The table lists the surface energy and mean nearest-neighbour distance of 8 films that contain zirconium, calculated with PET-OMat-S in UPET.

```
crystal          crystal structure    film  surface energy (J/m²)  mean nearest-neighbour distance (Å)
MgZr(11-20)                   R-3m  10.6 Å                   1.24                                2.999
ZrNi(010)                     Cmcm   5.0 Å                   1.29                                2.543
MgZrO3(11-20)                  R3c  10.7 Å                   1.41                                2.017
Zr2ZnAl2Ni(010)               C2/m   3.8 Å                   1.63                                2.574
ZrTiSi2(100)                Pmn2_1   9.3 Å                   1.80                                2.522
ZrHfN2(11-20)                P-6m2   4.8 Å                   2.00                                2.089
ZrMn2(10-10)              P6_3/mmc   4.2 Å                   2.10                                2.481
ZrTiSiGe(001)               P2_1/m  13.6 Å                   2.18                                2.578
```

Here surface energy and mean nearest-neighbour distance vary without a clear connection. The highest surface energy in the table belongs to ZrTiSiGe(001) (2.18 J/m²), the lowest to MgZr(11-20) (1.24 J/m²).